Density, volume per atom and formation energy of crystals that contain yttrium from calculation

The following table reports calculated density, volume per atom and formation energy for 10 crystals that contain yttrium, obtained with PBEsol in GPAW.

| crystal | density (g/cm³) | volume per atom (Å³) | formation energy (eV/atom) |
|---|---|---|---|
| NaYBi (I4/mmm) | 5.617 | 31.62 | -0.46 |
| YAuSe2 (P3m1) | 7.081 | 26.02 | -1.00 |
| RbYCdN2 (Ima2) | 4.394 | 23.79 | -0.29 |
| Y2C (R-3m) | 4.737 | 22.18 | -0.34 |
| YZrPt2 (Amm2) | 11.911 | 19.88 | -1.10 |
| YPt2Si2 (P4/nmm) | 10.494 | 16.94 | -1.13 |
| YRe2SiB (Cmcm) | 10.525 | 15.78 | -0.45 |
| La2YAlO6 (P4/mmm) | 6.157 | 13.21 | -3.15 |
| LuYO3 (Cm) | 7.905 | 13.10 | -3.57 |
| YNbGe2O8 (I-4) | 5.971 | 10.55 | -2.43 |

Of all entries, the formation energy is highest for RbYCdN2, at -0.29 eV/atom, and lowest for LuYO3, at -3.57 eV/atom. For the majority of entries, a crystal whose volume per atom is larger than that of another also has a higher formation energy. This trend is not without exceptions. NaYBi has a larger volume per atom than RbYCdN2 (31.62 Å³ against 23.79 Å³), yet its formation energy is lower (-0.46 eV/atom against -0.29 eV/atom). The 3 crystals that contain oxygen have a mean formation energy of -3.05 eV/atom, compared with -0.68 eV/atom for the remaining crystals.